We calculated the density and mean nearest-neighbour distance of 8 crystals of four elements with PET-OMAD-S, using UPET, and collected the results in the table below. Mean atomic masses were taken from the formulas rather than calculated.

```
crystal	structure	density (g/cm³)	mean nearest-neighbour distance (Å)	mean atomic mass (u)
Cs2CuSbF6	P4/mmm	5.025	2.34	56.51
Ca2TiSnO6	Pmm2	4.541	2.01	34.27
InTlCu2Se4	I-4	6.433	2.45	95.27
Ga3InAs3N	Pmm2	5.666	2.23	70.35
GaIn2As2P	P3m1	5.221	2.49	80.03
KCSN	Pbcm	1.966	1.73	24.29
ZrTaW2Si8	C222	8.420	2.55	72.04
AlGa3AsN3	P3m1	5.396	1.99	44.14
```

- On the whole, the mean atomic mass and the mean nearest-neighbour distance rise together, though not in every case.
- Compare InTlCu2Se4 and ZrTaW2Si8. The mean atomic mass is 95.27 u for InTlCu2Se4 and 72.04 u for ZrTaW2Si8, so InTlCu2Se4 has the higher mean atomic mass. Still, its mean nearest-neighbour distance of 2.45 Å is smaller than the 2.55 Å of ZrTaW2Si8.
- The largest mean nearest-neighbour distance belongs to ZrTaW2Si8 (2.55 Å), the smallest mean nearest-neighbour distance to KCSN (1.73 Å).